Below are 10 crystals of space group P-3m1 with their maximum zone-centre phonon frequency without LO shift and longitudinal speed of sound, as calculated in MACE 0.3.16 with MACE-MPA-0. The mean atomic mass column is taken from the formula rather than from the calculations.

\begin{tabular}{lrrr}
\hline
crystal & mean atomic mass (u) & max. phonon at Γ, no LO shift (cm⁻¹) & longitudinal speed of sound (km/s) \\
\hline
Sc2GaN3 & 33.6 & 619.75 & 8.32 \\
Zr4Nb2CN5 & 52.7 & 651.91 & 8.17 \\
ZrMoN2 & 53.8 & 478.03 & 7.33 \\
Zr2HfN3 & 67.2 & 480.92 & 6.82 \\
Ba2SrZr3O9 & 52.0 & 762.05 & 6.82 \\
HfMoN2 & 75.6 & 470.61 & 6.10 \\
Hf2CN4 & 60.7 & 2122.77 & 5.03 \\
Sr2CaSe3 & 75.4 & 224.78 & 4.46 \\
LaCd2Ge2 & 101.8 & 134.23 & 3.75 \\
In2AgAu2 & 146.3 & 139.44 & 2.71 \\
\hline
\end{tabular}

There is a rough trend that the mean atomic mass is lower where the longitudinal speed of sound is higher. ZrMoN2 and Ba2SrZr3O9 go the other way. Although the longitudinal speed of sound of ZrMoN2 (7.33 km/s) is higher than that of Ba2SrZr3O9 (6.82 km/s), the mean atomic mass of ZrMoN2 (53.8 u) is higher than that of Ba2SrZr3O9 (52.0 u). Crystals that contain nitrogen (6 of them) have a mean longitudinal speed of sound of 6.96 km/s, compared with 4.44 km/s for the others. The highest longitudinal speed of sound in the table belongs to Sc2GaN3 (8.32 km/s), the lowest longitudinal speed of sound to In2AgAu2 (2.71 km/s).